Crystals of space group I4mm and their densities of states near the Fermi level

We ran r2SCAN+SOC calculations in the unnamed code for 8 crystals of space group I4mm. The table shows the resulting densities of states near the Fermi level. The structures used here come from an earlier relaxation with r2SCAN, which is another method. No calculation is needed for the mean atomic mass. The formula gives it.

```
crystal,mean atomic mass (u),DOS within 0.2 eV of the Fermi level (states/eV per atom)
BaZn3Ga,81,0.54
InSnBi,148,0.49
LaBC,54,0.41
SrZn3Ga,71,0.41
BaPdSiGe2,83,0.38
CaZn3Ga,61,0.37
HfTaNbN3,82,0.32
WSiGe,95,0.11
```

The density of states near the Fermi level does not tell you much about the mean atomic mass here. We see no clear trend. In the series CaZn3Ga 0.37 states/eV per atom, SrZn3Ga 0.41 states/eV per atom, BaZn3Ga 0.54 states/eV per atom, one element is replaced by the next one down its group. Each time, the density of states near the Fermi level increases.